Below are calculated values of formation energy, density and effective hole mass for 12 crystals that contain indium. The calculations used PBE in VASP.

```
crystal              formation energy (eV/atom)  density (g/cm³)  hole mass (mₑ)
Al8In2As5P5 (Cm)                          −0.48             3.50           0.424
ScAl2InN4 (Pmm2)                          −0.94             4.62           0.362
Al2In4As3P3 (P3m1)                        −0.30             4.44           0.120
Sc4In3N7 (R-3m)                           −0.94             6.06           0.426
GaIn3P4 (Cm)                              −0.25             4.47           0.141
Sc3GaInN5 (Cm)                            −1.04             5.61           0.482
Sc4AlInN6 (Pmmn)                          −1.33             4.94           0.479
Sc3InN4 (Cmmm)                            −1.32             5.32           0.432
Li2In2SiGe3O12 (P1)                       −1.91             4.57           2.721
Sc3In2N5 (C2/m)                           −0.99             5.94           0.479
Lu2GaInO6 (P-6m2)                         −2.67             8.00           1.188
AlIn7P8 (P-42m)                           −0.28             4.37           0.147
```

The formation energy tends to fall as the effective hole mass rises. Some crystals do not follow this. Sc3GaInN5 and Sc4AlInN6 do not fit the tendency. The effective hole mass is 0.482 mₑ for Sc3GaInN5 and 0.479 mₑ for Sc4AlInN6. The formation energy is −1.04 eV/atom for Sc3GaInN5 and −1.33 eV/atom for Sc4AlInN6, so the formation energy of Sc3GaInN5 is higher.